Computed density of states near the Fermi level and work function for a set of films with (110) faces

The table below lists the density of states near the Fermi level and work function of 16 films with (110) faces, calculated with PBEsol in GPAW.

| crystal | crystal structure | film | DOS within 0.2 eV of the Fermi level (states/eV per atom) | work function (eV) |
|---|---|---|---|---|
| MoC(110) | zinc blende | 11.5 Å | 0.547 | 4.929 |
| Fe2Pt3Si(110) | – | 11 Å, Si at the surface | 0.564 | 4.891 |
| MnAlGaCo(110) | – | 8 Å, Ga at the surface | 0.813 | 4.805 |
| CoSi2(110) | P4/mmm | 7.6 Å | 0.407 | 4.787 |
| HfOs(110) | CsCl type | 9.1 Å | 0.637 | 4.624 |
| Hf3Ga2Ru5(110) | – | 11 Å, Ga at the surface | 0.366 | 4.570 |
| TiAlNiRu(110) | P4mm | 10.7 Å | 0.437 | 4.567 |
| WMo3(110) | P4/mmm | 4.4 Å | 1.028 | 4.543 |
| ZnCu2Hg(110) | Pmmm | 4.3 Å | 0.437 | 4.494 |
| WGe2(110) | I4/mmm | 11.7 Å | 0.607 | 4.449 |
| Fe4Co(110) | I4/m | 13.3 Å | 0.824 | 4.205 |
| MgFeCuMo(110) | P4mm | 7.5 Å | 0.765 | 4.035 |
| BaInCuH6(110) | F-43m | 10.8 Å | 0.168 | 3.860 |
| Li2CdAg(110) | – | 9 Å, Ag at the surface | 0.534 | 3.841 |
| YVRu2(110) | P4/mmm | 6.5 Å | 0.872 | 3.709 |
| Y3Zn2CdPt3(110) | – | 8 Å, Zn at the surface | 0.619 | 3.640 |

The highest density of states near the Fermi level in the table belongs to WMo3(110), with 1.028 states/eV per atom. At the other end of the range lies BaInCuH6(110), with 0.168 states/eV per atom. No consistent tendency in the density of states near the Fermi level can be read from the work function for this set of crystals. Taking separately the 3 crystals that contain molybdenum, one finds a mean density of states near the Fermi level of 0.780 states/eV per atom for them and of 0.560 states/eV per atom for the rest. Although WMo3(110) and ZnCu2Hg(110) are close in work function, at 4.543 eV and 4.494 eV, their density of states near the Fermi level differs markedly, being 1.028 states/eV per atom and 0.437 states/eV per atom respectively.